The table lists the surface energy, mean nearest-neighbour distance, band gap and density of states near the Fermi level of 18 films that contain aluminium. We calculate all values with PBEsol in the unnamed code.

```
crystal           crystal structure    film  surface energy (J/m²)  mean nearest-neighbour distance (Å)  band gap (eV)  DOS within 0.2 eV of the Fermi level (states/eV per atom)
Al6Cu3Ir(11-20)                P3m1   8.3 Å                   1.45                               2.4519           0.00                                                        0.3
Al2CuAg(110)                   Pmmm   8.2 Å                   1.07                               2.5920           0.00                                                        0.3
MnAl2Si(10-10)             P6_3/mmc   3.4 Å                   2.26                               2.2273           0.00                                                        0.4
Al2Au(111)             antifluorite   3.5 Å                   0.99                               2.5108           0.00                                                        0.4
Al3Ag(11-20)                  P-6m2  10.1 Å                   1.09                               2.7278           0.00                                                        0.4
SrAlGe(11-20)                 P-6m2  10.7 Å                   0.91                               2.7610           0.00                                                        0.5
Al3NiRu(100)                   I4mm  10.7 Å                   2.51                               2.4704           0.00                                                        0.5
ZnAlIr4B4(110)                 C2/m   8.5 Å                   2.67                               2.1580           0.00                                                        0.6
Al2RhOs(110)                Heusler   8.4 Å                   2.59                               2.5485           0.00                                                        0.6
LaTiAl4(11-20)               P6/mmm   8.9 Å                   1.23                               2.7313           0.00                                                        0.7
TiAlMoC(11-20)                P-3m1   7.6 Å                   2.79                               2.2020           0.00                                                        0.7
TiV3Al2C2(11-20)               P3m1   5.8 Å                   3.00                               2.1231           0.00                                                        0.7
AlCo(110)                 CsCl type   8.0 Å                   2.46                               2.4115           0.00                                                        0.7
TiAlRu2(110)                Heusler  17.0 Å                   2.55                               2.5660           0.00                                                        0.8
NbAlMo(11-20)                  P3m1   6.8 Å                   2.36                               2.6457           0.00                                                        0.8
AlGaFe3(10-11)                 R-3m   8.3 Å                   2.08                               2.3843           0.00                                                        0.8
Y2Mn2AlSb(010)                 Amm2   7.9 Å                   1.22                               2.6244           0.00                                                        0.9
Sc3AlCu2(101)                P4/mmm  12.3 Å                   1.74                               2.7102           0.00                                                        0.9
```

The mean nearest-neighbour distance and the surface energy run in opposite directions: where the mean nearest-neighbour distance is larger, the surface energy is usually lower. Compared with Al2Au(111), Sc3AlCu2(101) has a larger mean nearest-neighbour distance (2.7102 Å against 2.5108 Å), yet a higher surface energy (1.74 J/m² against 0.99 J/m²), contrary to the trend. Another exception involves MnAl2Si(10-10) and Al2RhOs(110). Here Al2RhOs(110) shows the larger mean nearest-neighbour distance, 2.5485 Å against 2.2273 Å, and nevertheless a higher surface energy, 2.59 J/m² against 2.26 J/m² for MnAl2Si(10-10).